## Work function and density of states near the Fermi level for a set of films with (001) faces that contain carbon

For 6 films with (001) faces that contain carbon we computed the work function and density of states near the Fermi level at the LDA level in VASP. The results are given in the following table. Before these calculations, all structures were relaxed with PBEsol.

```
crystal,crystal structure,film,work function (eV),DOS within 0.2 eV of the Fermi level (states/eV per atom)
Ti4Si3C(001),–,"10 Å, C at the surface",3.4,0.8
ZrC(001),rock salt,14.0 Å,4.3,0.2
HfC(001),rock salt,6.9 Å,4.2,0.2
TaNb2C3(001),I4/mmm,20.0 Å,4.0,0.3
TiTa2C3(001),I4/mmm,13.2 Å,3.9,0.3
TiC(001),rock salt,6.4 Å,4.8,0.2
```

On the whole, the work function goes down as the density of states near the Fermi level goes up: where the density of states near the Fermi level is higher, the work function is mostly smaller. For the work function, the range runs from 3.4 eV for Ti4Si3C(001) up to 4.8 eV for TiC(001).